Here we list formation energy and maximum atomic spin moment for 13 crystals of space group Pmn2_1. The calculations used PBE and were run in VASP. The column for mean atomic mass is taken from the formula. No calculation was needed for it.

```
crystal    formation energy (eV/atom)  max. spin moment of an atom (μB)  mean atomic mass (u)
FeAgSnSb                         0.20                              2.23                   101
Co3O2F4                         -1.45                              2.53                    32
Cr2AsP                          -0.33                              0.79                    52
Cs7CrAs4                        -0.30                              0.00                   107
Ca2Fe7P4                        -0.58                              2.22                    46
HfCo4As2                        -0.39                              0.88                    81
TiTaO4                          -2.86                              0.42                    49
La2Ni7As4                       -0.67                              0.00                    76
V3O2F4                          -2.55                              2.22                    29
NdCoB2                          -0.27                              3.18                    56
MgCuO2                          -1.50                              0.53                    30
MnCu2GeS4                       -0.41                              4.15                    48
MnFeB2                          -0.45                              1.82                    33
```

Among these crystals, the formation energy of FeAgSnSb is highest, at 0.20 eV/atom. The formation energy of TiTaO4 is lowest, at -2.86 eV/atom. Crystals with a higher mean atomic mass mostly have a higher formation energy as well. There are exceptions.

One exception is TiTaO4. It has a higher mean atomic mass than Co3O2F4 (49 u against 32 u), but its formation energy is lower (-2.86 eV/atom against -1.45 eV/atom). The 4 crystals that contain oxygen have a mean formation energy of -2.09 eV/atom. The others have a mean of -0.36 eV/atom.